The following formation energy and maximum zone-centre phonon frequency without LO shift of 16 crystals of space group R3m were calculated with the unnamed code at the PBEsol level.

| crystal | formation energy (eV/atom) | max. phonon at Γ, no LO shift (cm⁻¹) |
|---|---|---|
| MgPbTeSe | -0.713 | 201.4 |
| GeSn4Te2S3 | -0.340 | 220.2 |
| Hf2GeSn | -0.006 | 220.9 |
| GaCdSbSe | -0.335 | 222.0 |
| ZnSnSbAs | -0.051 | 225.8 |
| Pb2ClF3 | -2.028 | 296.8 |
| Ga4SbP3 | -0.276 | 364.2 |
| Si2Ge3 | 0.014 | 465.4 |
| Si7Sn3 | 0.128 | 470.4 |
| In5As3N2 | 0.106 | 496.0 |
| AlIn3Sb3N | 0.049 | 598.9 |
| ScBAsP | -0.194 | 614.0 |
| NbWC | -0.263 | 679.8 |
| NbVBC | -0.515 | 702.9 |
| GaB6P7 | -0.317 | 793.0 |
| Al2InB2N5 | -0.628 | 1173.2 |

No clear link between maximum zone-centre phonon frequency without LO shift and formation energy appears among these crystals. Si7Sn3 has the highest formation energy in the table (0.128 eV/atom), and Pb2ClF3 has the lowest formation energy (-2.028 eV/atom).